This table holds calculated values of minimum direct gaps for 6 crystals that contain molybdenum. The calculations used optB86b-vdW and were run in VASP. All crystals entered the calculations in structures previously relaxed with rVV10. The mean atomic mass column is computed from the chemical formula alone.

```
crystal     structure  minimum direct gap (eV)  mean atomic mass (u)
CrMoS4          P-6m2                    0.631                 46.03
WMoO6              Pm                    2.364                 46.97
WMoO6          Pmc2_1                    2.354                 46.97
Mo4Te3Se4S         Pm                    0.779                 92.88
WMo3Te8          Pmm2                    0.836                124.37
WMo3Te8         P-6m2                    0.870                124.37
```

Of all entries, WMoO6 (Pm) has the largest minimum direct gap, 2.364 eV, and CrMoS4 the smallest, 0.631 eV. We find no clear link between the minimum direct gap and the mean atomic mass for this set of crystals. Averaged over the 3 crystals that contain tellurium, the minimum direct gap is 0.828 eV. The remaining crystals average 1.783 eV.